Computed volume per atom and density across crystals that contain cobalt

Here we look at 17 crystals that contain cobalt. Their volume per atom and density were calculated in SevenNet with SevenNet-l3i5, and the table below shows the results. Keep in mind that the mean atomic mass needs no calculation at all: the formula alone determines it.

```
crystal            mean atomic mass (u)  volume per atom (Å³)  density (g/cm³)
Ta9Co2S6 (P-62m)                    114                 18.11            10.46
CoSbS (Pmn2_1)                       71                 17.22             6.84
LaCo2P2 (I4/mmm)                     64                 16.01             6.61
Co2Pt2Si3Ge (Pm)                     83                 13.76            10.03
CoPd (P-3m1)                         83                 13.37            10.27
Al2Co (Cmmm)                         38                 12.83             4.87
CoRu (P-3m1)                         80                 12.82            10.36
Co3Cu5 (P-6m2)                       62                 12.39             8.28
Co12Pd3Ir (P-6m2)                    76                 12.22            10.35
GaCo3 (P6_3/mmc)                     62                 11.44             8.95
Sc2CoSiN4 (P-6m2)                    29                 11.29             4.28
Co6Ir (R-3)                          78                 11.28            11.48
Co5Cu3 (P-6m2)                       61                 11.25             8.96
Fe2CoO4 (spinel)                     34                 11.13             5.00
MnCoNi6 (Amm2)                       58                 10.91             8.87
Co3Ni (Imm2)                         59                 10.71             9.13
CoNiB (Fmmm)                         43                  8.75             8.13
```

Of all the crystals here, Ta9Co2S6 has the largest volume per atom (18.11 Å³), while CoNiB has the smallest (8.75 Å³). Crystals with a higher mean atomic mass tend to have a larger volume per atom as well. Contrary to this tendency, Co6Ir has a higher mean atomic mass than Al2Co (78 u against 38 u), while its volume per atom is smaller (11.28 Å³ against 12.83 Å³). Averaged over the 3 crystals that contain nickel, the volume per atom comes to 10.12 Å³, compared with 13.22 Å³ for the rest of the table.